For 8 crystals of space group Pm, the densities of states near the Fermi level were calculated with PBEsol. The calculations were done in Quantum ESPRESSO. The table shows the results. Before these calculations, all structures were relaxed with LDA. The mean atomic mass depends only on the chemical formula. It is therefore not a calculated property.

| crystal | DOS within 0.2 eV of the Fermi level (states/eV per atom) | mean atomic mass (u) |
|---|---|---|
| Hf5Nb3 | 1.13 | 146 |
| Nb2PtIrMo4 | 1.11 | 120 |
| Mn3AuIrMo3 | 1.06 | 105 |
| Mn3PtIrMo3 | 1.17 | 105 |
| Mn3PdIrMo3 | 1.16 | 94 |
| CdFeSb2S2 | 0.62 | 79 |
| NiPdSiGe | 0.26 | 66 |
| Ti5Nb3 | 1.20 | 65 |

I could not find a clear trend between the density of states near the Fermi level and the mean atomic mass in this table. I split the table into two groups. The 4 crystals that contain molybdenum have a mean density of states near the Fermi level of 1.12 states/eV per atom. For the rest, the mean is 0.80 states/eV per atom. The density of states near the Fermi level ranges from 0.26 states/eV per atom for NiPdSiGe to 1.20 states/eV per atom for Ti5Nb3.